This brief covers 14 phosphorus-doped crystals that contain oxygen. The maximum atomic spin moment, change in volume per atom, gap between filled and empty levels and distance to the site's neighbours in the table come from my PBEsol calculations in the unnamed code.

```
crystal	crystal structure	defect	max. spin moment of an atom (μB)	change in volume (%)	gap between filled and empty levels (eV)	mean distance to neighbours (Å)
Ba3HfTi2O9	Cmm2	P-doped, cell of 30 atoms	0.38	8.52	0.11	2.492
Li2O	Pnma	P-doped, cell of 48 atoms	0.36	7.48	0.36	2.329
NbInO4	P2/c	P-doped, cell of 24 atoms	0.39	6.42	0.46	2.409
Sr2TiO4	I4/mmm	P-doped, cell of 35 atoms	0.28	5.64	0.53	2.335
LaVO4	P2_1/c	P-doped, cell of 24 atoms	0.30	5.47	0.25	1.773
CaTiO3	Pnma	P-doped, cell of 40 atoms	0.38	4.59	0.19	2.285
WPbO4	I4_1/a	P-doped, cell of 24 atoms	0.28	4.56	0.21	2.288
ZnSiO3	Imm2	P-doped, cell of 50 atoms	0.26	3.74	0.43	2.215
CaTiGeO5	C2/c	P-doped, cell of 32 atoms	0.31	3.45	0.53	2.172
BaLa2PdO5	P4/mbm	P-doped, cell of 36 atoms	0.27	3.22	0.00	2.164
Ga4GeO8	C2/m	P-doped, cell of 39 atoms	0.41	2.11	0.60	2.289
AlGaO3	Cc	P-doped, cell of 40 atoms	0.34	2.00	0.98	2.279
BiFeO3	R3c	P-doped, cell of 40 atoms	3.56	0.86	0.76	2.219
MoO3	P2_1/c	P-doped, cell of 32 atoms	0.38	-1.05	0.13	1.551
```

I see a tendency for a larger distance to the site's neighbours to go with a larger change in volume per atom. It is not without exceptions. I note an exception in P-doped Ga4GeO8 and P-doped LaVO4. The distance to the site's neighbours is 2.289 Å for P-doped Ga4GeO8 and 1.773 Å for P-doped LaVO4, and the change in volume per atom is 2.11 % and 5.47 %, so the change in volume per atom of P-doped Ga4GeO8 is smaller. P-doped Ba3HfTi2O9 has the largest change in volume per atom here (8.52 %), while P-doped MoO3 has the smallest (-1.05 %).